Band gaps: crystals of space group P4mm

This table holds calculated band gaps for 10 crystals of space group P4mm. The method is HSEsol, and the program is the unnamed code. Structure relaxation was done separately, with PBEsol. The column with the mean atomic mass needs no calculation. The formula fixes it.

```
crystal    mean atomic mass (u)  band gap (eV)
Ba2IBrF2                     87          5.236
Ba2IClF2                     79          5.425
HfTiPb2O6                    74          2.860
TiSnPb2O6                    68          3.436
ZrTiPb2O6                    65          2.925
PbTiO3                       61          2.837
BaTiO3                       47          3.255
Sr2ZrTiO6                    41          3.421
SrTiO3                       37          3.299
CaTiO3                       27          3.719
```

The band gap ranges from 2.837 eV for PbTiO3 up to 5.425 eV for Ba2IClF2. No clear link between the mean atomic mass and the band gap shows up in these rows. Split the table: 3 crystals contain barium. Their mean band gap is 4.639 eV, against 3.214 eV for the rest.